The table lists defect formation energy, maximum gap near the Fermi level and outward shift of the neighbours for 15 point defects in crystals that contain oxygen. We compute all values with PBEsol in the unnamed plane-wave code.

| crystal | crystal structure | defect | defect formation energy (eV) | max. gap near the Fermi level (eV) | mean outward shift of neighbours (Å) |
|---|---|---|---|---|---|
| Zr2HfTiO8 | C222 | Hf-on-Zr antisite, cell of 36 atoms | -0.2 | 3.0 | 0.0 |
| Ca2VO3 | C2/m | Ca vacancy, cell of 47 atoms | 2.4 | 0.6 | 0.1 |
| W4S3O5 | – | S vacancy (site 1 of 2), sheet, cell of 35 atoms | 2.7 | 0.9 | 0.0 |
| Al3GaO6 | Cm | Ga-on-Al antisite (site 3 of 3), cell of 30 atoms | 2.8 | 3.6 | 0.1 |
| MgSb2O6 | P4_2/mnm | O vacancy (site 1 of 2), cell of 35 atoms | 3.7 | 1.0 | 0.0 |
| Cs3NbO8 | I-42m | Cs vacancy (12-fold site), cell of 47 atoms | 3.8 | 2.8 | 0.1 |
| NaHO | P2_1/m | Na vacancy, cell of 23 atoms | 3.9 | 3.1 | -0.1 |
| Ba3SrMo4O16 | P1 | O vacancy (site 2 of 16), cell of 23 atoms | 5.2 | 2.6 | 0.1 |
| SrTiO3 | Amm2 | O vacancy (site 1 of 2), cell of 39 atoms | 5.3 | 2.1 | 0.1 |
| CaCdSi2O6 | C2/c | Cd vacancy, cell of 39 atoms | 5.6 | 3.8 | 0.1 |
| Sc3Zn2InO8 | Cm | Zn vacancy (site 1 of 2), cell of 27 atoms | 5.9 | 2.4 | 0.2 |
| AlGaO3 | R32 | O vacancy (site 2 of 2), cell of 39 atoms | 6.2 | 2.5 | 0.0 |
| NaMgBO3 | C2/c | O vacancy (5-fold site), cell of 35 atoms | 6.4 | 2.7 | -0.2 |
| AlGa2InO6 | Cm | Ga vacancy (6-fold site), cell of 29 atoms | 9.1 | 1.6 | 0.3 |
| SnPbB2O6 | R-3 | B vacancy, cell of 39 atoms | 9.9 | 2.9 | 0.2 |

Among these crystals, the Cd vacancy in CaCdSi2O6 shows the largest maximum gap near the Fermi level (3.8 eV), while the Ca vacancy in Ca2VO3 shows the smallest (0.6 eV). In this table the defect formation energy and the maximum gap near the Fermi level show no clear relation. The defects are neutral, and their energies refer to atoms exchanged with the pure elements.